The table below lists the effective electron mass and band gap of 12 crystals of space group Cm. All values were calculated with MS2 in VASP. These calculations did not relax the structures themselves. The structures had already been relaxed with r2SCAN.

| crystal | electron mass (mₑ) | band gap (eV) |
|---|---|---|
| Cd6HgTe6Se | 0.059 | 0.6 |
| ZrSi4Ge2SnO16 | 0.444 | 3.0 |
| Cd6SeS5 | 0.140 | 1.3 |
| AlGaIn6N8 | 0.044 | 0.3 |
| Cd6TeS5 | 0.132 | 0.8 |
| MgCd6Te6Se | 0.101 | 1.1 |
| Zn2SeS | 0.156 | 2.0 |
| AlGa2SbAs2 | 0.074 | 1.0 |
| Zn5HgTe6 | 0.079 | 1.0 |
| ZnCd6Te6Se | 0.081 | 0.9 |
| Ag2SbPS6 | 0.761 | 1.1 |
| Al3Ga3Sb4As2 | 0.146 | 0.7 |

The band gap spans a range from 0.3 eV for AlGaIn6N8 up to 3.0 eV for ZrSi4Ge2SnO16. These are the smallest and largest values in the table. There is a tendency in the table: where the effective electron mass is larger, the band gap is usually larger as well. It is a tendency, not a strict law, so some crystals may not follow it. Al3Ga3Sb4As2 does not follow this pattern. Its effective electron mass of 0.146 mₑ is larger than the 0.074 mₑ of AlGa2SbAs2, yet its band gap, 0.7 eV, is smaller than that of AlGa2SbAs2 (1.0 eV).